## Outward shift of the neighbours, maximum atomic spin moment, maximum gap near the Fermi level and maximum shift of a host atom of lanthanum vacancies

We now look at 9 lanthanum vacancies. Their outward shift of the neighbours, maximum atomic spin moment, maximum gap near the Fermi level and maximum shift of a host atom, as given below, come from r2SCAN calculations carried out in the unnamed code.

| crystal | crystal structure | defect | mean outward shift of neighbours (Å) | max. spin moment of an atom (μB) | max. gap near the Fermi level (eV) | max. shift of a host atom (Å) |
|---|---|---|---|---|---|---|
| LaTaSi2O8 | I-4m2 | La vacancy, cell of 47 atoms | −0.034 | 0.23 | 3.511 | 0.167 |
| NaLaZr2O6 | Imm2 | La vacancy, cell of 39 atoms | 0.452 | 0.28 | 4.136 | 0.492 |
| LaCl3 | P6_3/m | La vacancy, cell of 23 atoms | 0.079 | 0.36 | 3.944 | 0.210 |
| Ba2LaNbO6 | C2/m | La vacancy, cell of 39 atoms | −0.027 | 0.60 | 2.474 | 0.408 |
| LaGaO3 | Imma | La vacancy, cell of 29 atoms | 0.063 | 0.61 | 3.716 | 0.189 |
| La2O3 | C2/m | La vacancy, −2.4% biaxial strain in the (10-10) plane, cell of 29 atoms | 0.285 | 0.67 | 2.932 | 0.893 |
| La5YO9 | Cm | La vacancy (site 1 of 5), cell of 44 atoms | 0.285 | 0.76 | 3.955 | 0.994 |
| LaOF | R-3m | La vacancy, cell of 23 atoms | 0.148 | 0.77 | 4.152 | 0.252 |
| LiLa2FeO6 | R-3 | La vacancy, cell of 39 atoms | 0.104 | 2.39 | 0.831 | 0.179 |

The maximum shift of a host atom ranges from 0.167 Å for the La vacancy in LaTaSi2O8 up to 0.994 Å for the La vacancy in La5YO9. Crystals with a larger outward shift of the neighbours mostly have a larger maximum shift of a host atom as well, although this is a tendency rather than a strict rule. Compare the La vacancy in LiLa2FeO6 with the La vacancy in Ba2LaNbO6. Although the outward shift of the neighbours of the La vacancy in LiLa2FeO6 (0.104 Å) is larger than that of the La vacancy in Ba2LaNbO6 (−0.027 Å), the maximum shift of a host atom of the La vacancy in LiLa2FeO6 (0.179 Å) is smaller than that of the La vacancy in Ba2LaNbO6 (0.408 Å).